For 13 crystals of three elements, the table gives the mean nearest-neighbour distance and density as PBE calculations in VASP yield them. The mean atomic mass does not come from the calculations but follows directly from the formula.

```
crystal	structure	mean nearest-neighbour distance (Å)	mean atomic mass (u)	density (g/cm³)
Li2SnPb	P4/mmm	3.04	84.95	6.5
RbGeI3	P2_1/m	2.96	107.76	3.9
In5Sb4As	I-4m2	2.82	113.61	5.4
PtRhIr2	P4mm	2.71	170.61	19.3
Al3CuAg	R3m	2.71	50.47	5.3
NiCuSn2	P3m1	2.60	89.91	8.1
LuTaS2	R-3m	2.58	105.01	9.9
Lu3C2I	P-3m1	2.55	112.64	9.6
Li5ZrP3	C2/c	2.54	24.32	2.3
AlGa6P7	R3m	2.38	47.30	3.8
Li4ClF3	Pm-3m	2.22	15.03	2.3
TaAlB4	Pmmm	1.96	41.86	7.8
NbAlO4	P2_1/c	1.94	30.65	5.3
```

At the top of the range in mean nearest-neighbour distance stands Li2SnPb with 3.04 Å. At the bottom stands NbAlO4 with 1.94 Å. As a rule, the crystals with the larger mean nearest-neighbour distance also show the higher mean atomic mass.

One exception involves Li2SnPb and Lu3C2I. Although Li2SnPb has the larger mean nearest-neighbour distance, with 3.04 Å against 2.55 Å, its mean atomic mass of 84.95 u is lower than that of Lu3C2I, 112.64 u. With almost equal mean nearest-neighbour distance (2.58 Å for LuTaS2, 2.54 Å for Li5ZrP3), the two crystals still reach quite different values of mean atomic mass, 105.01 u and 24.32 u.